# A table of lattice parameter a and density for crystals of space group R-3m that contain tellurium

We calculated the lattice parameter a and density of 6 crystals of space group R-3m that contain tellurium with LDA, using SIESTA, and collected the results in the table.

| crystal | a (Å) | density (g/cm³) |
|---|---|---|
| Pb2TeSe | 4.421 | 8.4 |
| Bi8Te9 | 4.406 | 8.3 |
| MnBi2Te4 | 4.276 | 7.7 |
| Sb8Te9 | 4.299 | 6.6 |
| As8Te9 | 4.052 | 6.5 |
| Sc2SnTe4 | 4.139 | 5.9 |

Start with the extremes: the lattice parameter a is largest for Pb2TeSe, at 4.421 Å, and smallest for As8Te9, at 4.052 Å. In most cases a crystal with a larger lattice parameter a than another also has a higher density. MnBi2Te4 and Sb8Te9 break the rule: Sb8Te9 has a larger lattice parameter a (4.299 Å against 4.276 Å) and still a lower density (6.6 g/cm³ against 7.7 g/cm³). A series in which one element moves down its group shows the lattice parameter a increasing at every step: As8Te9 4.052 Å, Sb8Te9 4.299 Å, Bi8Te9 4.406 Å.